Given: the band gaps of 8 crystals of four elements, as calculated with B3LYP in the unnamed plane-wave code. All crystal structures had first been relaxed with PBE. Unlike the other columns, the mean atomic mass comes from the formula, not from the calculations.

```
crystal      structure  mean atomic mass (u)  band gap (eV)
Li2BiAsF12         P-1                  32.9           5.03
Gd3Sc4InO12       P3m1                  47.9           3.67
AlGa4InAs6        C222                  72.5           1.24
NaCaAsO4          Pnma                  28.9           5.71
YScInN3           Amm2                  48.5           2.34
K2SnPbBr6       P4/mmm                  88.4           1.89
NaTa3Zn2O10     P4/mmm                  53.5           1.81
CaHf2PbO6       P4/mmm                  70.0           4.88
```

- As a tendency, the band gap is smaller where the mean atomic mass is higher.
- CaHf2PbO6 and YScInN3 go against it. Although the mean atomic mass of CaHf2PbO6 (70.0 u) is higher than that of YScInN3 (48.5 u), its band gap (4.88 eV) is larger than the 2.34 eV of YScInN3.
- The largest band gap belongs to NaCaAsO4, at 5.71 eV, and the smallest band gap to AlGa4InAs6, at 1.24 eV.